Point defects in crystals that contain selenium and their maximum shift of a host atom and gap between filled and empty levels

The table lists 11 point defects in crystals that contain selenium. For each, it gives the maximum shift of a host atom and gap between filled and empty levels. All values were calculated with r2SCAN in VASP.

```
crystal      crystal structure                                                defect  max. shift of a host atom (Å)  gap between filled and empty levels (eV)
Cd2Hg2Te3Se                R3m           Cd vacancy (next to 4 Te), cell of 31 atoms                          0.303                                       0.0
Pb2TeSe                   P4mm  Pb vacancy (next to 2 Se and 4 Te), cell of 31 atoms                          0.249                                       0.0
ZrSeO                   P4/nmm                          Zr vacancy, cell of 23 atoms                          0.224                                       0.0
Cd2TeSe                  P-4m2                   Se-on-Te antisite, cell of 32 atoms                          0.134                                       0.9
Hg2SeS                    P3m1                    S-on-Se antisite, cell of 36 atoms                          0.118                                       0.0
MnSbSe2I                  C2/m   Mn vacancy (next to 4 I and 2 Se), cell of 29 atoms                          0.135                                       0.0
Mg2SeS                     R3m      Se-on-S antisite (site 2 of 2), cell of 32 atoms                          0.110                                       3.5
K2Se3                   Cmc2_1            Se vacancy (5-fold site), cell of 29 atoms                          0.672                                       0.8
AlGaAg2Se4                 I-4                   Ag-on-Al antisite, cell of 32 atoms                          0.171                                       0.0
Zn3Cd3SeS5                  Cm                     Se interstitial, cell of 25 atoms                          1.234                                       1.6
PbSe                 rock salt                     Pb interstitial, cell of 33 atoms                          0.480                                       0.0
```

There is no clear trend between the maximum shift of a host atom and the gap between filled and empty levels. High and low values are mixed.